## Young's modulus, mean nearest-neighbour distance and density for crystals with the fcc structure

This table gives the Young's modulus, mean nearest-neighbour distance and density of 8 crystals with the fcc structure. The values come from rSCAN calculations run in VASP.

| crystal | Young's modulus (GPa) | mean nearest-neighbour distance (Å) | density (g/cm³) |
|---|---|---|---|
| Ir | 583.53 | 2.725 | 22.31 |
| Ru | 484.38 | 2.678 | 12.36 |
| Re | 480.29 | 2.752 | 20.98 |
| Rh | 410.07 | 2.688 | 12.44 |
| Pd | 118.48 | 2.762 | 11.86 |
| Ag | 84.37 | 2.899 | 10.40 |
| Au | 60.28 | 2.917 | 18.65 |
| Li | 14.23 | 3.100 | 0.55 |

The highest Young's modulus in the table belongs to Ir, at 583.53 GPa. The lowest belongs to Li, at 14.23 GPa. A larger mean nearest-neighbour distance tends to go with a lower Young's modulus. The rule does not hold for every pair. Against the trend, the Young's modulus of Ir is higher than that of Ru, at 583.53 GPa against 484.38 GPa. This holds although the mean nearest-neighbour distance of Ir is larger, at 2.725 Å against 2.678 Å. Re and Pd have nearly the same mean nearest-neighbour distance, at 2.752 Å and 2.762 Å. Their values of the Young's modulus differ clearly, at 480.29 GPa and 118.48 GPa.